## Calculated maximum zone-centre phonon frequency without LO shift and minimum optical phonon frequency for crystals that contain lead

For 11 crystals that contain lead, the maximum zone-centre phonon frequency without LO shift and minimum optical phonon frequency were computed at the PET-MAD-S 1.6 level in UPET and are listed here. The column for mean atomic mass came from the formula alone, not from the calculations.

<table>
<tr><th>crystal</th><th>structure</th><th>mean atomic mass (u)</th><th>max. phonon at Γ, no LO shift (cm⁻¹)</th><th>min. optical phonon at Γ (cm⁻¹)</th></tr>
<tr><td>K2SnPbCl6</td><td>P4/mmm</td><td>62</td><td>252</td><td>-64.26</td></tr>
<tr><td>MgGePb2N4</td><td>I-4</td><td>71</td><td>692</td><td>91.35</td></tr>
<tr><td>MgPbSeS</td><td>Pmm2</td><td>86</td><td>313</td><td>62.52</td></tr>
<tr><td>SnPbBr2F2</td><td>P4mm</td><td>87</td><td>267</td><td>-84.99</td></tr>
<tr><td>GePb6C5</td><td>R3</td><td>115</td><td>479</td><td>50.27</td></tr>
<tr><td>SiSn3Pb</td><td>R3m</td><td>118</td><td>314</td><td>21.09</td></tr>
<tr><td>Hg3Pb3Se4S2</td><td>P4mm</td><td>134</td><td>239</td><td>-44.71</td></tr>
<tr><td>SnPb2TeSe2</td><td>Imm2</td><td>136</td><td>121</td><td>-85.74</td></tr>
<tr><td>Hg2PbTeSe2</td><td>Immm</td><td>149</td><td>142</td><td>-78.21</td></tr>
<tr><td>La2Pd3IrPb4</td><td>P4mm</td><td>162</td><td>177</td><td>-45.69</td></tr>
<tr><td>HgPbTe2</td><td>R-3m</td><td>166</td><td>106</td><td>35.15</td></tr>
</table>

In most cases, the crystals with the higher mean atomic mass showed the lower maximum zone-centre phonon frequency without LO shift. An exception to this was found in GePb6C5 compared with K2SnPbCl6: 115 u against 62 u for the mean atomic mass, which is higher for GePb6C5, but 479 cm⁻¹ against 252 cm⁻¹ for the maximum zone-centre phonon frequency without LO shift, which is higher for GePb6C5. We saw the same kind of deviation for SiSn3Pb and SnPbBr2F2. Here SiSn3Pb showed the higher mean atomic mass (118 u, compared with 87 u for SnPbBr2F2), but the maximum zone-centre phonon frequency without LO shift computed for SiSn3Pb, 314 cm⁻¹, was higher than the 267 cm⁻¹ computed for SnPbBr2F2.

The table gave imaginary frequencies with a minus sign. Where these occurred, the structure in this form was not stable. These calculations said nothing about whether each crystal can be made. Some are known only on paper.